For 8 crystals of space group Cmm2, the band gaps given below were calculated with PBE+D3(BJ) using GPAW. Mean atomic masses in the table follow from the formulas and are not outputs of the calculations.

| crystal | mean atomic mass (u) | band gap (eV) |
|---|---|---|
| MgSn2O3 | 51.6 | 0.63 |
| ZnSn2O3 | 58.5 | 0.68 |
| W2S3O3 | 64.0 | 0.00 |
| ScB7N8 | 14.5 | 1.62 |
| Cu2WSe2S2 | 76.1 | 0.90 |
| B2PN | 16.7 | 0.55 |
| Mo2S3O3 | 42.0 | 0.00 |
| CuSn2O3 | 58.2 | 0.00 |

Knowing the mean atomic mass of one of these crystals gives little indication of its band gap. A close match in mean atomic mass between ZnSn2O3 (58.5 u) and CuSn2O3 (58.2 u) does not extend to the band gap, which is 0.68 eV and 0.00 eV respectively.

Measured band gaps are usually larger than those obtained with PBE+D3(BJ).